The following table gathers calculated density, volume per atom and electronic permittivity for 11 crystals that contain sulfur. The calculations were performed in the unnamed code at the r2SCAN level. The mean atomic mass depends only on the formula and is therefore not a calculated quantity.

```
crystal      structure  density (g/cm³)  volume per atom (Å³)  mean atomic mass (u)  electronic relative permittivity
NaAlS2           I-42d              2.1                22.519                    29                               3.8
CaMg2S3          P-3m1              2.6                19.357                    31                               4.9
CaS          rock salt              2.6                23.097                    36                               4.6
Be4Se3S          P-43m              3.8                16.472                    38                               5.4
MgCu2SiS4        I-42m              3.4                18.581                    38                               6.1
BaNa2SiS4        I-42m              2.9                24.620                    42                               4.0
NaGaSnS4           I-4              3.1                26.053                    49                               4.5
Na3Y3Se2S4         P-1              3.6                23.640                    52                               4.9
Zn4SeS3          P-43m              4.5                20.324                    55                               5.7
Zn4SeS3             Pm              4.5                20.343                    55                               5.6
Zn2AlAgSeS3         Cm              4.3                21.145                    55                               5.6
```

At 6.1, the electronic permittivity of MgCu2SiS4 is the highest in the table, whereas that of NaAlS2, at 3.8, is the lowest. Taken as a whole, the table shows the electronic permittivity increasing with the density, albeit not in every case. Compare NaGaSnS4 with CaMg2S3. With 3.1 g/cm³ against 2.6 g/cm³, NaGaSnS4 has a higher density, yet its electronic permittivity of 4.5 is lower than the 4.9 of CaMg2S3. The tendency is also broken by Zn4SeS3 (Pm) and MgCu2SiS4. Of the two, Zn4SeS3 (Pm) has the higher density, 4.5 g/cm³ as against 3.4 g/cm³, while its electronic permittivity (5.6) is nonetheless lower than that of MgCu2SiS4 (6.1). Those crystals that contain sodium, 4 in number, average 4.3 in electronic permittivity, whereas the rest average 5.4.